## Maximum atomic spin moment and mean nearest-neighbour distance across a set of films with (0001) faces

For this exercise we calculated the maximum atomic spin moment and mean nearest-neighbour distance of 7 films with (0001) faces with r2SCAN, using the unnamed plane-wave code, and collected the results in the table.

```
crystal        crystal structure                     film  max. spin moment of an atom (μB)  mean nearest-neighbour distance (Å)
Sr3MnN3(0001)             P6_3/m                    5.2 Å                               0.6                                2.077
InNi3(0001)             P6_3/mmc                    4.2 Å                               0.6                                2.464
Ni(0001)                    R-3m                   12.0 Å                               0.8                                2.446
TiCoO3(0001)                 R-3                    9.3 Å                               2.5                                1.890
Fe2Co3(0001)                   –  10 Å, Fe at the surface                               2.9                                2.452
Co(0001)                       –  10 Å, Co at the surface                               2.0                                2.422
MgCuO3(0001)                 R-3                    4.6 Å                               0.5                                1.904
```

Of the crystals in the table, InNi3(0001) has the largest mean nearest-neighbour distance, 2.464 Å, and TiCoO3(0001) has the smallest, 1.890 Å. In this table the mean nearest-neighbour distance and the maximum atomic spin moment show no clear relation to each other. Although InNi3(0001) and Fe2Co3(0001) agree closely in mean nearest-neighbour distance (2.464 Å and 2.452 Å), the maximum atomic spin moment of InNi3(0001) is 0.6 μB and that of Fe2Co3(0001) is 2.9 μB.